## Calculated Poisson's ratio, formation energy and bulk modulus for crystals that contain indium

This table covers 7 crystals that contain indium. It shows Poisson's ratio, formation energy and bulk modulus. Each value is an N12 result from VASP.

```
crystal             Poisson's ratio  formation energy (eV/atom)  bulk modulus (GPa)
Ca2InAgSe4 (I-42m)           0.4375                     −0.9476               38.52
CaMgInAgSe4 (I-4)            0.3857                     −0.8191               42.53
Mg2InAgSe4 (I-42m)           0.3523                     −0.6875               47.55
LiIn3P2Te2 (P-4m2)           0.3134                     −0.3328               41.42
InCuSe2 (P3m1)               0.3329                     −0.3190               49.89
In3AgP2Te2 (P-4m2)           0.3219                     −0.1726               53.07
In3AuP2Te2 (P-4m2)           0.3241                     −0.1469               56.84
```

Compare the two ends. Ca2InAgSe4 shows the highest Poisson's ratio, 0.4375. LiIn3P2Te2 shows the lowest Poisson's ratio, 0.3134. Crystals with a higher formation energy mostly have a lower Poisson's ratio. The trend is not strict. In3AuP2Te2 goes against this. Its formation energy is higher than that of LiIn3P2Te2, −0.1469 eV/atom against −0.3328 eV/atom. Yet its Poisson's ratio is higher: 0.3241 against 0.3134. A mean Poisson's ratio of 0.3771 holds for the 4 crystals that contain selenium. The remaining crystals average 0.3198.